### Calculated band gaps of crystals of space group R3m

For 6 crystals of space group R3m, the band gaps were calculated with PBE0@PBE using GPAW 26.7.0 and are given below. The structures used here were obtained from an earlier relaxation with LDA. The mean atomic mass is not a calculated result but follows from the chemical formula.

| crystal | mean atomic mass (u) | band gap (eV) |
|---|---|---|
| AlGaSbAs | 73.35 | 1.78 |
| Zn3CdSe3S | 72.19 | 3.02 |
| NaAlSeS | 40.25 | 3.36 |
| Be3CdSe3S | 51.05 | 4.10 |
| ZrSnPb2O6 | 72.03 | 5.11 |
| RbKIBr | 82.84 | 5.76 |

The largest band gap belongs to RbKIBr (5.76 eV), the smallest to AlGaSbAs (1.78 eV). Knowing the mean atomic mass of a crystal in this table says little about its band gap. Although AlGaSbAs and ZrSnPb2O6 share almost the same mean atomic mass (73.35 u, 72.03 u), their band gaps differ clearly, at 1.78 eV and 5.11 eV.